### Elastic constant C11 and elastic constant C33 across a set of crystals that contain tungsten

This section collects the elastic constant C11 and elastic constant C33 of 17 crystals that contain tungsten. Every value was obtained from PET-OMat-S calculations carried out in UPET.

```
crystal,C11 (GPa),C33 (GPa)
NiWF6 (R-3),44.07,68.0
TiAl2W3C2 (P3m1),299.32,304.8
Fe4W (I4/m),219.29,191.3
TcWO6 (P4/mmm),361.99,561.0
Li2WSnO6 (R3),233.67,246.2
NbAlWC (P-3m1),303.98,278.0
TaW5Mo2 (I4/mmm),458.25,459.2
W3MoO12 (R-3),281.87,351.0
Ti2W2CN (I-4m2),415.69,234.8
TiCuW (P4/nmm),266.17,286.3
MnWF6 (R-3),27.96,41.1
VWN2 (P4/mmm),396.08,618.5
WSnS4 (P-4m2),103.03,84.7
Ta2PtW (P4/mmm),338.88,308.5
AlCo6W (P-6m2),319.31,369.2
Ru3WGe4 (R3),283.97,315.0
Co7W3Mo3 (R3m),418.77,444.4
```

The elastic constant C11 and the elastic constant C33 broadly rise together. Where the elastic constant C11 is higher, the elastic constant C33 is usually higher too. Comparing Ti2W2CN with W3MoO12 shows a departure from the tendency: Ti2W2CN has the higher elastic constant C11 (415.69 GPa versus 281.87 GPa) but the lower elastic constant C33 (234.8 GPa versus 351.0 GPa).